# Table of minimum direct gap, electron affinity and ionisation energy for sheets that contain sulfur

This table gives calculated values of the minimum direct gap, electron affinity and ionisation energy for 7 sheets that contain sulfur, obtained with HSE06 in VASP. All calculations used structures previously relaxed with PBE.

```
crystal,minimum direct gap (eV),electron affinity (eV),ionisation energy (eV)
P2SeS2,3.36,3.31,6.54
PtSn2S6,2.76,4.61,7.03
ZrS2,2.62,5.02,7.04
ZrHf2SeS5,1.89,4.90,6.68
Bi6Te6Se2S,1.72,4.50,5.96
Zr2TiSe2S4,1.26,5.14,6.33
Ta2NiS5,0.27,5.45,5.72
```

There is a general tendency for the electron affinity to be smaller where the minimum direct gap is larger. Compare ZrS2 (minimum direct gap 2.62 eV, electron affinity 5.02 eV) with Bi6Te6Se2S (minimum direct gap 1.72 eV, electron affinity 4.50 eV). The minimum direct gap is larger for ZrS2, but the electron affinity is larger, contrary to the tendency.